### Density of states near the Fermi level and lattice parameter a of crystals of space group P3m1 that contain nitrogen

The following table gives calculated values of density of states near the Fermi level and lattice parameter a for 8 crystals of space group P3m1 that contain nitrogen. All calculations used PBE and were run in Quantum ESPRESSO.

\begin{tabular}{lrr}
\hline
crystal & DOS within 0.2 eV of the Fermi level (states/eV per atom) & a (Å) \\
\hline
W3MoN4 & 0.66 & 2.9247 \\
NbRuCN & 0.64 & 2.9605 \\
TiV4CN4 & 0.45 & 2.7892 \\
TiWN & 0.43 & 3.0045 \\
B2SbN & 0.24 & 3.2276 \\
Ga3InAsN3 & 0.12 & 3.4941 \\
Al3PN2 & 0.11 & 3.3279 \\
AlGa3PN3 & 0.06 & 3.3608 \\
\hline
\end{tabular}

At one end of the density of states near the Fermi level range stands W3MoN4 with 0.66 states/eV per atom. At the other end stands AlGa3PN3 with 0.06 states/eV per atom. Crystals with a higher density of states near the Fermi level tend to have a smaller lattice parameter a. Compare W3MoN4 and TiV4CN4: the density of states near the Fermi level is 0.66 states/eV per atom for W3MoN4 and 0.45 states/eV per atom for TiV4CN4, so W3MoN4 has the higher density of states near the Fermi level. Its lattice parameter a, however, is larger: 2.9247 Å against 2.7892 Å.